The band gap and volume per atom shown below were not measured but calculated, with optB86b-vdW in VASP 6.6.1, for 12 crystals that contain bromine.

\begin{tabular}{lrrr}
\hline
crystal & structure & band gap (eV) & volume per atom (Å³) \\
\hline
TiSnBr6 & Fm-3m & 1.3 & 39.70 \\
NaTiBrN & R3m & 0.0 & 16.06 \\
KBr & CsCl type & 4.1 & 30.72 \\
WAsBr & P3m1 & 0.0 & 20.11 \\
WAsBr & P-6m2 & 0.0 & 20.17 \\
WAsBr & P6\_3mc & 0.6 & 20.42 \\
WAsBr & P-3m1 & 0.0 & 20.24 \\
CsBr & CsCl type & 4.5 & 38.85 \\
PbBr2 & Cmce & 2.4 & 35.63 \\
TlBr & CsCl type & 1.8 & 31.06 \\
MgZr2BrN3 & P4/mmm & 0.0 & 14.33 \\
CuBr & zinc blende & 0.5 & 22.71 \\
\hline
\end{tabular}

There is a clear trend between the volume per atom and the band gap. On the whole, the crystals with a larger volume per atom also show a larger band gap. An exception can be found in TiSnBr6 and KBr. With 39.70 Å³, TiSnBr6 has a larger volume per atom than KBr with 30.72 Å³, yet its band gap (1.3 eV) is smaller than the band gap of KBr (4.1 eV). Averaged over the 4 crystals that contain tungsten, the band gap is 0.1 eV. For all the other crystals, the average is 1.8 eV.